Poisson's ratio and density for a set of crystals of space group Cm

The Poisson's ratio and density listed here for 12 crystals of space group Cm are calculated values (PET-MAD-S 1.6+D3(BJ), UPET).

| crystal | Poisson's ratio | density (g/cm³) |
|---|---|---|
| Sc2AlIn3N6 | 0.33 | 5.3 |
| Zn2BeHg3Te6 | 0.33 | 6.9 |
| In6SbAsP4 | 0.31 | 5.2 |
| W3MoS2O6 | 0.30 | 8.4 |
| GaIn4Sb4P | 0.29 | 5.6 |
| Cd3Br5Cl | 0.28 | 5.1 |
| AlGa2In3P6 | 0.28 | 4.3 |
| GaInSeS | 0.27 | 4.8 |
| Bi2Sb2Te3S3 | 0.25 | 6.4 |
| Bi4TeSe3S2 | 0.25 | 7.3 |
| Sc3AlIn2N6 | 0.23 | 5.9 |
| ZrHf3Se7S | 0.22 | 6.7 |

No pattern connecting Poisson's ratio and density emerges from this table.